For 6 crystals that contain sulfur, band gap and effective hole mass were calculated with rev-vdW-DF2 using Quantum ESPRESSO 7.5. The results are listed below.

| crystal | structure | band gap (eV) | hole mass (mₑ) |
|---|---|---|---|
| HgPbS2 | P3m1 | 0.574 | 0.684 |
| W4Se7S | P3m1 | 0.832 | 1.068 |
| VReMo2S8 | Imm2 | 0.611 | 0.884 |
| WMo3S8 | Pmm2 | 0.847 | 0.755 |
| AlSnPS | P3m1 | 0.716 | 0.312 |
| SiS2 | CdI2 type | 1.318 | 0.508 |

At the top of the band gap range is SiS2 with 1.318 eV. At the bottom is HgPbS2 with 0.574 eV. Across these crystals, effective hole mass and band gap vary without a clear connection.